The table lists the density and lattice parameter a of 10 crystals of the WC type, calculated with MEAM in LAMMPS.

| crystal | density (g/cm³) | a (Å) |
|---|---|---|
| LiMg | 1.235 | 3.179 |
| MgAl | 2.142 | 3.059 |
| TiAl | 3.707 | 2.915 |
| TiV | 5.008 | 2.892 |
| TiCo | 6.739 | 2.794 |
| NiPd | 10.376 | 2.656 |
| CoPt | 15.471 | 2.681 |
| CuPt | 15.497 | 2.662 |
| NiPt | 15.930 | 2.654 |
| PtMo | 16.051 | 2.793 |

The density ranges from 1.235 g/cm³ for LiMg to 16.051 g/cm³ for PtMo. The density and the lattice parameter a tend to move in opposite directions: a higher density usually comes with a smaller lattice parameter a. PtMo runs against this tendency: its density is higher than that of NiPd (16.051 g/cm³ against 10.376 g/cm³), yet its lattice parameter a is larger (2.793 Å against 2.656 Å). Crystals that contain platinum, 4 in this table, reach a mean density of 15.737 g/cm³, while the others average 4.868 g/cm³.